**Table of crystals of space group C2/m with minimum optical phonon frequency, Young's modulus, bulk modulus and mean nearest-neighbour distance**

The table lists minimum optical phonon frequency, Young's modulus, bulk modulus and mean nearest-neighbour distance for 8 crystals of space group C2/m. We compute all values with SevenNet-0 in SevenNet.

```
crystal     min. optical phonon at Γ (cm⁻¹)  Young's modulus (GPa)  bulk modulus (GPa)  mean nearest-neighbour distance (Å)
ScInN2                               119.72                 219.32               171.9                                2.290
W3Mo2Si10                             66.28                 164.30               214.8                                2.608
Mn2TeS                                44.17                  50.83                46.1                                2.680
Hf5As5O2                              30.16                  70.79               119.8                                2.385
Cd8Ni3Ir3                             22.46                  60.01                92.3                                2.666
Cr2GaAuO4                            −44.76                 119.48               112.7                                2.028
CrMo5N6                              −87.69                 317.72               328.5                                2.133
Ga2In2SiO8                          −119.93                 154.06               152.8                                1.866
```

The Young's modulus spans from 50.83 GPa for Mn2TeS to 317.72 GPa for CrMo5N6. The table shows the Young's modulus mostly following the bulk modulus: higher bulk modulus, higher Young's modulus. W3Mo2Si10 and ScInN2 do not fit the tendency. With the higher bulk modulus (214.8 GPa against 171.9 GPa), W3Mo2Si10 still has the lower Young's modulus (164.30 GPa against 219.32 GPa).

Reading the table: negative frequencies are imaginary ones, and they show that this form of the structure is not stable.